For 10 crystals that contain selenium I computed the net spin moment per atom, density of states near the Fermi level and degree of spin polarisation near the Fermi level with rev-vdW-DF2. The calculations were carried out in VASP 6.6.1, and the table summarizes the results. The crystal structures were relaxed beforehand with PBE+D3(BJ). The mean atomic mass is given for reference and comes from the chemical formula, not from any calculation.

```
crystal   structure  net moment per atom (μB)  DOS within 0.2 eV of the Fermi level (states/eV per atom)  degree of spin polarisation (%)  mean atomic mass (u)
TiReSe4       P-6m2                      0.02                                                       0.74                             4.65                    92
ReWSeS3        P3m1                      0.04                                                       0.56                             5.56                    91
Fe4Te3Se       P4mm                      0.95                                                       0.74                            11.63                    86
Mn4Te3Se       P4mm                      0.74                                                       0.74                            50.00                    85
Cr4Te3Se       P4mm                      0.16                                                       0.80                            46.40                    84
VSnSe4        P-3m1                      0.18                                                       0.45                            68.29                    81
VMoSe4        P-6m2                      0.14                                                       0.31                            28.35                    77
VWSe2S2        P3m1                      0.13                                                       0.33                            32.74                    76
VReSeS3        P3m1                      0.13                                                       0.82                             6.27                    69
VMoSeS3        P3m1                      0.13                                                       0.29                            24.33                    54
```

I find the highest degree of spin polarisation near the Fermi level for VSnSe4 (68.29 %) and the lowest degree of spin polarisation near the Fermi level for TiReSe4 (4.65 %). On the whole, the net spin moment per atom rises with the degree of spin polarisation near the Fermi level: where the degree of spin polarisation near the Fermi level is higher, the net spin moment per atom is mostly larger too. This does not hold for Cr4Te3Se and Fe4Te3Se. Although Cr4Te3Se has the higher degree of spin polarisation near the Fermi level (46.40 % against 11.63 %), its net spin moment per atom (0.16 μB) is smaller than that of Fe4Te3Se (0.95 μB). Averaged over the 3 crystals that contain rhenium, the degree of spin polarisation near the Fermi level is 5.49 %. For the other crystals the mean is 37.39 %. I note that such calculations cannot tell whether each of these crystals can actually be made, and some exist only as hypothetical structures.